Calculated density of states near the Fermi level, change in volume per atom and distance to the site's neighbours, point defects in crystals that contain palladium

The density of states near the Fermi level, change in volume per atom and distance to the site's neighbours given here for 17 point defects in crystals that contain palladium came from r2SCAN calculations run in the unnamed plane-wave code.

| crystal | crystal structure | defect | DOS within 0.4 eV of the Fermi level (states/eV per atom) | change in volume (%) | mean distance to neighbours (Å) |
|---|---|---|---|---|---|
| ZrPdAs | P-62m | Nb-doped, cell of 27 atoms | 0.6 | −0.8 | 2.95 |
| InPd3 | I4/mmm | Au-doped, cell of 32 atoms | 0.4 | 0.5 | 2.86 |
| Ti2Pd | I4/mmm | Nb-doped, cell of 27 atoms | 0.7 | 0.6 | 2.95 |
| Pd2Si | P-62m | Pt-doped, cell of 27 atoms | 0.2 | 0.2 | 2.42 |
| SrPd2As2 | P4/mmm | 12.5% In | 0.3 | 4.5 | 2.74 |
| CuPd2Sn | P4/mmm | 25% Pb | 0.4 | 1.5 | 2.84 |
| ThPd2Si2 | I4/mmm | Li-doped, cell of 25 atoms | 0.4 | −0.1 | 2.52 |
| NiPdSi | P-62m | 16.7% Pt | 0.2 | 0.2 | 2.65 |
| PdPt3Si2Ge2 | Pm | Ga-doped, cell of 32 atoms | 0.2 | 0.2 | 2.67 |
| Ni4PdPt2 | R3m | 25% Al | 0.7 | 2.4 | 2.62 |
| Pd | fcc | 1.85% Ta | 1.6 | 0.1 | 2.73 |
| SrPdAs | P6_3/mmc | Cd-doped, cell of 24 atoms | 0.4 | 1.4 | 2.57 |
| Ga5Pd | I4/mcm | Zn-doped, cell of 24 atoms | 0.2 | −0.7 | 2.51 |
| ZrTiPd2Si4 | Pm | Bi-doped, cell of 32 atoms | 0.4 | 3.3 | 2.82 |
| PdBi2 | C2/m | 4.17% Sn | 0.4 | −0.6 | 2.81 |
| Mg2AgPd | P4/mmm | Li-doped, cell of 32 atoms | 0.3 | 0.2 | 3.03 |
| LaPd2Ge2 | I4/mmm | Zr-doped, cell of 25 atoms | 0.5 | −2.7 | 3.28 |

The change in volume per atom was largest for SrPd2As2 with 12.5% In and smallest for Zr-doped LaPd2Ge2, with values of 4.5 % and −2.7 %. No clear connection between the change in volume per atom and the distance to the site's neighbours appeared in these data.